Minimum optical phonon frequency, volume per atom, maximum zone-centre phonon frequency without LO shift and density of crystals that contain antimony

Take 14 crystals that contain antimony. Their minimum optical phonon frequency, volume per atom, maximum zone-centre phonon frequency without LO shift and density, as listed below, were obtained from PET-OMAD-S calculations in UPET.

| crystal | structure | min. optical phonon at Γ (cm⁻¹) | volume per atom (Å³) | max. phonon at Γ, no LO shift (cm⁻¹) | density (g/cm³) |
|---|---|---|---|---|---|
| Pb3Sb | Pm | 15.6 | 29.3 | 74 | 10.549 |
| TaNbSb2 | Imm2 | 109.7 | 20.7 | 248 | 10.366 |
| BaHfAg2Sb4 | P4mm | 40.7 | 25.2 | 153 | 8.402 |
| FeSbAs | Pmn2_1 | 93.5 | 17.0 | 309 | 8.206 |
| CaHg2Sb2 | P-3m1 | 30.4 | 28.1 | 145 | 8.097 |
| Ge3Sb4 | Fd-3m | -42.2 | 28.1 | 185 | 5.952 |
| CuSbS2 | Amm2 | -79.5 | 18.4 | 283 | 5.615 |
| Al2Ga2InSb5 | Cm | 40.5 | 29.9 | 310 | 5.095 |
| AlBSb2 | P3m1 | 41.1 | 23.1 | 528 | 5.058 |
| InB2SbP2 | P3m1 | 74.4 | 17.8 | 713 | 4.969 |
| NaSb3O9 | P6/mmm | 74.6 | 14.4 | 780 | 4.710 |
| Li2CuSb | P6_3/mmc | -104.9 | 17.7 | 388 | 4.684 |
| Al2GaSb3 | P3m1 | 43.4 | 28.9 | 322 | 4.677 |
| YGeSbS4 | I-4m2 | -119.5 | 22.8 | 267 | 4.290 |

Put the maximum zone-centre phonon frequency without LO shift next to the density. Where the maximum zone-centre phonon frequency without LO shift is higher, the density is mostly lower. Compare AlBSb2 with YGeSbS4. The maximum zone-centre phonon frequency without LO shift is 528 cm⁻¹ for AlBSb2 and 267 cm⁻¹ for YGeSbS4. The density is 5.058 g/cm³ for AlBSb2 and 4.290 g/cm³ for YGeSbS4. So here the trend breaks, since the density of AlBSb2 is higher. Pb3Sb has the highest density here, 10.549 g/cm³. YGeSbS4 has the lowest, 4.290 g/cm³. Compare FeSbAs and Al2Ga2InSb5. Their maximum zone-centre phonon frequency without LO shift is nearly the same, 309 cm⁻¹ and 310 cm⁻¹. Their density is clearly different, 8.206 g/cm³ and 5.095 g/cm³. Now split the table. 3 crystals contain aluminium. Their mean density is 4.943 g/cm³. The others average 6.895 g/cm³.

If you see a negative phonon frequency below, read it as imaginary. Imaginary frequencies mean the structure is not stable. It would not stay in this form. Calculations like these do not tell us whether all of these crystals can be made. Some of them exist only on paper.